### Volume per atom and density of crystals that contain oxygen

Using VASP 6.6.1, the volume per atom and density of the 8 crystals that contain oxygen collected in this table were computed with RPBE+D3. The mean atomic mass is not a calculated result but follows directly from the chemical formula.

| crystal | volume per atom (Å³) | density (g/cm³) | mean atomic mass (u) |
|---|---|---|---|
| Mg3ZnO4 (P4/mmm) | 9.749 | 4.31 | 25.3 |
| Mg3ZnO4 (Cmmm) | 9.738 | 4.31 | 25.3 |
| Mg3ZnO4 (Pm-3m) | 9.753 | 4.31 | 25.3 |
| AlInO3 (R3) | 11.146 | 5.66 | 38.0 |
| SnO2 (rutile) | 12.583 | 6.63 | 50.2 |
| BiClO (P4/nmm) | 19.612 | 7.35 | 86.8 |
| BiBrO (P4/nmm) | 21.914 | 7.70 | 101.6 |
| BiIO (P4/nmm) | 25.640 | 7.60 | 117.3 |

Crystals with a higher density tend to have a higher mean atomic mass as well. One deviation concerns BiBrO and BiIO, where the density is higher for BiBrO (7.70 g/cm³, compared with 7.60 g/cm³ for BiIO) but the mean atomic mass of BiBrO (101.6 u) is lower than that of BiIO (117.3 u). Density is the mean atomic mass divided by the volume per atom. With the mass in u and the volume in Å³, multiplying by 1.6605 gives the density in g/cm³. The series BiClO 7.35 g/cm³, BiBrO 7.70 g/cm³, BiIO 7.60 g/cm³ shows no consistent rise or fall of the density as one element is exchanged for those below it in its group.